# Calculated net spin moment per atom and formation energy of crystals that contain vanadium

The table below gives the calculated net spin moment per atom and formation energy of 10 crystals that contain vanadium, obtained with PBE in CP2K 2026.2. The mean atomic mass is not a calculated result but follows from the formula.

| crystal | structure | mean atomic mass (u) | net moment per atom (μB) | formation energy (eV/atom) |
|---|---|---|---|---|
| MgVHg6 | P-6m2 | 159.85 | 0.4 | 0.1255 |
| VCr3Te6 | R-3 | 97.25 | 1.1 | -0.3275 |
| Zr2VRu3Si3 | Amm2 | 68.98 | 0.2 | -0.7714 |
| Ta2VO6 | P4_2/mnm | 56.54 | 0.3 | -2.7363 |
| Sr3HfVO7 | I4mm | 50.36 | 0.1 | -3.0071 |
| V3GeS4O | P-6m2 | 41.08 | 0.7 | -0.6016 |
| HfTi2VO8 | Pmmm | 37.76 | 0.1 | -2.9392 |
| NbVO4 | P-4m2 | 34.64 | 0.3 | -2.3580 |
| LiVS2 | P-3m1 | 30.50 | 0.5 | -1.1274 |
| VO2 | I4_1/amd | 27.65 | 0.3 | -2.3123 |

The formation energy generally follows the net spin moment per atom: where one is larger, the other is usually higher. Compare Ta2VO6 and Zr2VRu3Si3: 0.3 μB against 0.2 μB for the net spin moment per atom, but -2.7363 eV/atom against -0.7714 eV/atom for the formation energy, so the formation energy of Ta2VO6 is lower despite its larger net spin moment per atom.